Listed below are the maximum gap near the Fermi level and distance to the site's neighbours of 9 point defects in crystals that contain nitrogen. All values were calculated with WC in SIESTA.

| crystal | crystal structure | defect | max. gap near the Fermi level (eV) | mean distance to neighbours (Å) |
|---|---|---|---|---|
| Al2Ga2InN5 | R3m | 6.67% O | 0.480 | 2.0376 |
| La3Si2N3O4 | Immm | 25% F | 0.684 | 2.6667 |
| GaN | zinc blende | Sb-doped, cell of 32 atoms | 1.054 | 2.2444 |
| ScAl2InN4 | R-3m | 12.5% Si | 1.162 | 2.0142 |
| ZrBrN | – | P-doped, sheet, cell of 24 atoms | 1.166 | 2.5083 |
| Sr2NCl | R-3m | O-doped, +1% biaxial strain in the (0001) plane, cell of 28 atoms | 1.903 | 2.6413 |
| Si3N4 | P6_3/m | 6.25% C | 2.844 | 1.8111 |
| NaCNO | R3m | P-doped, cell of 32 atoms | 3.418 | 1.6060 |
| H4NF | P6_3mc | C-doped, cell of 36 atoms | 3.854 | 1.2283 |

The maximum gap near the Fermi level is largest for C-doped H4NF (3.854 eV) and smallest for Al2Ga2InN5 with 6.67% O (0.480 eV). Where the maximum gap near the Fermi level is larger, the distance to the site's neighbours is mostly smaller. One exception is O-doped Sr2NCl, whose maximum gap near the Fermi level (1.903 eV) is larger than that of Al2Ga2InN5 with 6.67% O (0.480 eV) while its distance to the site's neighbours (2.6413 Å) is larger than that of Al2Ga2InN5 with 6.67% O (2.0376 Å).